Crystals that contain selenium: computed densities of states near the Fermi level

The table below covers 12 crystals that contain selenium. Its columns give the densities of states near the Fermi level. None of these values was measured. They come from optB88-vdW calculations in VASP. Before these calculations, the structures had been relaxed with PBE+D3(BJ). Mean atomic mass comes straight from the chemical formula, not from the calculations.

| crystal | structure | DOS within 0.2 eV of the Fermi level (states/eV per atom) | mean atomic mass (u) |
|---|---|---|---|
| VPSe4 | P-6m2 | 0.35 | 66 |
| TiPb2Se2S4 | P-3m1 | 0.48 | 83 |
| GaCuSeS | P-6m2 | 0.42 | 61 |
| TaSnSe2S2 | P3m1 | 0.50 | 87 |
| NbWSeS3 | P3m1 | 0.46 | 75 |
| TaBiSe4 | Cm | 0.34 | 118 |
| TaMoSe2S2 | P3m1 | 0.44 | 83 |
| ReWSe2S2 | P-6m2 | 0.49 | 99 |
| VFeSe2S2 | P-6m2 | 0.54 | 55 |
| TiNb2Se2S4 | P-3m1 | 0.50 | 58 |
| TaWSe2S2 | P3m1 | 0.44 | 98 |
| ReSeS | R3m | 0.72 | 99 |

ReSeS has the highest density of states near the Fermi level in the table, at 0.72 states/eV per atom. TaBiSe4 has the lowest density of states near the Fermi level, at 0.34 states/eV per atom. There is no clear link between the density of states near the Fermi level and the mean atomic mass here.